Screening results: estimated Vickers hardness and Poisson's ratio for crystals that contain phosphorus

We ran PBE+D3 calculations in SIESTA for 6 crystals that contain phosphorus. The table gives the resulting estimated Vickers hardness and Poisson's ratio for each of them.

| crystal | estimated Vickers hardness (GPa) | Poisson's ratio |
|---|---|---|
| InP (zinc blende) | 4.60 | 0.2842 |
| AlGaSbP (P3m1) | 5.48 | 0.2577 |
| Ga4AsP3 (P-43m) | 7.48 | 0.2381 |
| Ga4As3P (P-43m) | 6.75 | 0.2458 |
| Al3As2P (Imm2) | 6.44 | 0.2620 |
| Ga3SbP2 (I-4m2) | 5.99 | 0.2434 |

InP stands out with the highest Poisson's ratio in the table (0.2842), and Ga4AsP3 has the lowest Poisson's ratio (0.2381). Sorting the table by Poisson's ratio shows that the estimated Vickers hardness mostly goes the other way, so a higher Poisson's ratio tends to go with a lower estimated Vickers hardness. Not every crystal fits, though. Ga4As3P has a Poisson's ratio of 0.2458 against 0.2434 for Ga3SbP2, but its estimated Vickers hardness, at 6.75 GPa, is higher than the 5.99 GPa of Ga3SbP2.